## Results for films that contain tin: work function and density of states near the Fermi level

The table below lists work function and density of states near the Fermi level for 10 films that contain tin. All values were calculated at the PBEsol level with SIESTA. The input structures were relaxed with r2SCAN prior to this work.

| crystal | crystal structure | film | work function (eV) | DOS within 0.2 eV of the Fermi level (states/eV per atom) |
|---|---|---|---|---|
| Ni3Sn(111) | Cu3Au type | 8.5 Å | 4.5 | 1.331 |
| Nb8Sn(100) | I4/mmm | 9.8 Å | 3.4 | 1.202 |
| ZrHfSn(10-10) | P-62m | 20.0 Å | 3.4 | 0.772 |
| Ni3Sn3Bi(010) | Cm | 6.1 Å | 4.3 | 0.666 |
| CoCuSn4(101) | P4/mmm | 14.4 Å | 4.1 | 0.513 |
| Cu2PdSn(010) | P2_1/m | 4.4 Å | 4.6 | 0.488 |
| AgSnBi(11-20) | R-3m | 9.0 Å | 4.3 | 0.453 |
| CuAuPdSn2(11-20) | P3m1 | 6.7 Å | 4.4 | 0.444 |
| SrSnP(110) | P4/nmm | 9.2 Å | 3.3 | 0.238 |
| CuAgSn(001) | I4/mmm | 6.3 Å | 4.1 | 0.215 |

The work function ranges from 3.3 eV for SrSnP(110) to 4.6 eV for Cu2PdSn(010). No clear relation between the work function and the density of states near the Fermi level is apparent in this table.